## Crystals of space group P2_1/c: band gaps

In the following table, 9 crystals of space group P2_1/c are compared by their band gaps. These values come from calculations with WC in SIESTA 5.4.2. A separate method, PBE, was used to relax the crystal structures before these calculations were made. The mean atomic mass in the table is not a result of the calculations. It follows directly from the formula of each crystal.

| crystal | band gap (eV) | mean atomic mass (u) |
|---|---|---|
| VMnO4 | 0.000 | 28 |
| SnPS3 | 1.697 | 49 |
| Ba2Sb2O5 | 1.736 | 66 |
| Ba2Bi2O5 | 2.018 | 86 |
| K3GaSe3 | 2.041 | 61 |
| SrPSe3 | 2.182 | 71 |
| TiO2 | 2.320 | 27 |
| Ba2As2O5 | 3.059 | 56 |
| HfO2 | 3.837 | 70 |

Comparing the mean atomic mass with the band gap does not show a clear pattern in this table. With 71 u and 70 u, SrPSe3 and HfO2 are very close in mean atomic mass. Their band gap, however, is 2.182 eV for SrPSe3 and 3.837 eV for HfO2. The series Ba2As2O5 3.059 eV, Ba2Sb2O5 1.736 eV, Ba2Bi2O5 2.018 eV changes only one element, which moves down a group of the periodic table. The band gap does not change in a single direction along it. HfO2 has the largest band gap in the table (3.837 eV), while the smallest band gap belongs to VMnO4 (0.000 eV).